# Minimum direct gap and electron affinity in films that contain tellurium, calculated values

Calculated data: minimum direct gap and electron affinity of 8 films that contain tellurium. Method: HSEsol. Program: VASP. Geometries were not relaxed here. They were taken from a relaxation with r2SCAN.

| crystal | crystal structure | film | minimum direct gap (eV) | electron affinity (eV) |
|---|---|---|---|---|
| MgTe(001) | rock salt | 14.9 Å | 1.55 | 4.4 |
| GeSn2Te2Se(11-20) | P3m1 | 8.5 Å | 1.30 | 4.0 |
| ZnHgTeSe(11-20) | R3m | 4.3 Å | 2.38 | 3.6 |
| ZnHg2Te3(010) | Imm2 | 20.6 Å | 0.95 | 4.5 |
| Cd2HgTeS2(11-20) | P3m1 | 4.3 Å | 2.57 | 3.7 |
| Sc2GeTe4(100) | I-4m2 | 5.8 Å | 1.83 | 3.9 |
| Ag2HgSiTe4(100) | I-42m | 6.3 Å | 1.72 | 4.0 |
| HgCdTe2(11-20) | P3m1 | 9.2 Å | 1.77 | 4.0 |

A larger minimum direct gap mostly goes with a smaller electron affinity in this table. An example that breaks the trend is MgTe(001), whose minimum direct gap of 1.55 eV is larger than the 1.30 eV of GeSn2Te2Se(11-20), but whose electron affinity of 4.4 eV is larger than the 4.0 eV of GeSn2Te2Se(11-20). The electron affinity of ZnHg2Te3(010) is 4.5 eV, the largest here. The electron affinity of ZnHgTeSe(11-20) is 3.6 eV, the smallest here.